Listed below are the outward shift of the neighbours, maximum shift of a host atom, defect formation energy and gap between filled and empty levels of 6 point defects in crystals that contain sulfur. All values were obtained from PBEsol calculations in GPAW 26.7.0.

```
crystal,crystal structure,defect,mean outward shift of neighbours (Å),max. shift of a host atom (Å),defect formation energy (eV),gap between filled and empty levels (eV)
ZrTaS4,–,"S-on-Ta antisite, sheet, cell of 36 atoms",-0.13,0.16,4.5,0.0
Ga4TeSeS2,–,"Ga vacancy (next to 1 Ga, 2 S and 1 Se), sheet, cell of 31 atoms",-0.30,1.31,2.7,0.0
Li2TaNbS6,R3,"Nb-on-Li antisite (site 2 of 2), cell of 30 atoms",-0.08,0.38,0.0,0.0
BiSbS3,C2,"Sb-on-Bi antisite, cell of 30 atoms",-0.02,0.39,0.2,0.9
ZnS,zinc blende,"S-on-Zn antisite, cell of 32 atoms",0.12,0.16,5.5,1.5
Ga2SeS,–,"S-on-Se antisite, sheet, cell of 36 atoms",-0.02,0.03,-0.3,2.1
```

Crystals with a larger gap between filled and empty levels tend to have a larger outward shift of the neighbours, although not without exception. One deviation concerns the S-on-Se antisite in Ga2SeS and the S-on-Zn antisite in ZnS: with 2.1 eV against 1.5 eV, the S-on-Se antisite in Ga2SeS has the larger gap between filled and empty levels, yet its outward shift of the neighbours, -0.02 Å, is smaller than the 0.12 Å of the S-on-Zn antisite in ZnS. All defects are neutral, and their energies refer to atoms exchanged with the pure elements.